# Films with (10-10) faces: work function and surface energy

The table lists the work function and surface energy of 7 films with (10-10) faces, all calculated with r2SCAN+D3(BJ) in the unnamed code.

```
crystal,crystal structure,film,work function (eV),surface energy (J/m²)
CdCN2(10-10),R-3m,5.1 Å,4.8,1.21
ScInN2(10-10),R-3m,5.6 Å,4.7,3.04
WMoN2(10-10),P-3m1,7.3 Å,4.5,2.68
HfAl2(10-10),P6_3/mmc,13.6 Å,3.9,2.12
Zn2Al7(10-10),P-31m,8.5 Å,3.9,1.19
LiZrTa(10-10),P6_3/mmc,16.5 Å,3.4,1.59
Sc2VN3(10-10),P-3m1,13.3 Å,2.9,3.04
```

The work function spans from 2.9 eV for Sc2VN3(10-10) to 4.8 eV for CdCN2(10-10). The surface energy and the work function show no clear relation in this table.